Crystals that contain hafnium compared by elastic constant C12, entropy at 298 K and Poisson's ratio

Below are 8 crystals that contain hafnium with their elastic constant C12, entropy at 298 K and Poisson's ratio, all calculated with PBEsol using VASP.

```
crystal    structure  C12 (GPa)  entropy at 298 K (J/(K·mol of atoms))  Poisson's ratio
HfAlNi2      Heusler        143                                     33             0.36
Hf2Hg         I4/mmm         73                                     46             0.33
HfPdRuSi2      I-4m2        161                                     30             0.31
HfPtRuSi2      I-4m2        167                                     31             0.31
HfSiO4        I4_1/a        199                                     14             0.30
HfSiO4      I4_1/amd         73                                     15             0.30
Zr3HfC4        Pm-3m        107                                     17             0.21
Hf3NbC4        Pm-3m        118                                     19             0.20
```

Crystals with a higher Poisson's ratio mostly have a higher entropy at 298 K. An exception: HfSiO4 (I4_1/a) has a higher Poisson's ratio than Hf3NbC4 (0.30 against 0.20), and still its entropy at 298 K of 14 J/(K·mol of atoms) is lower than that of Hf3NbC4, 19 J/(K·mol of atoms). At 46 J/(K·mol of atoms), the entropy at 298 K of Hf2Hg is the highest. At 14 J/(K·mol of atoms), that of HfSiO4 (I4_1/a) is the lowest.